# Point defects in crystals that contain zirconium and their substitution energy and distance to the site's neighbours

This table contains 11 point defects in crystals that contain zirconium. Their substitution energy and distance to the site's neighbours were computed with SevenNet-0 in SevenNet.

```
crystal,crystal structure,defect,substitution energy (eV),mean distance to neighbours (Å)
BaZr2PbO6,Pmm2,"Lu-doped, cell of 40 atoms",-0.110,2.85
ZrSn3S8,R-3m,"As-doped, cell of 24 atoms",0.974,2.67
ZrHf3C3N,R3m,"Cl-doped, cell of 32 atoms",0.687,2.50
Zr2Ta5C7,R-3m,"P-doped, cell of 42 atoms",0.457,2.46
ZrHf2TiO8,P-42m,"La-doped, cell of 48 atoms",1.446,2.44
ZrHfTiN3,P3m1,"F-doped, cell of 24 atoms",0.354,2.42
Zr2Hf2CN3,R3m,"O-doped, cell of 32 atoms",-1.433,2.37
Zr2CS,P6_3/mmc,"N-doped, cell of 32 atoms",-1.124,2.33
Ba2ZrHfO6,P4/mmm,"F-doped, cell of 30 atoms",0.239,2.26
ZrTiO4,C2/m,"Nb-doped, cell of 36 atoms",1.275,2.02
Zr3Ge3N8,R3,"C-doped, cell of 28 atoms",1.580,1.97
```

The distance to the site's neighbours and the substitution energy vary largely independently of each other in the table. The energies listed are for neutral defects, the atoms being exchanged with the pure elements.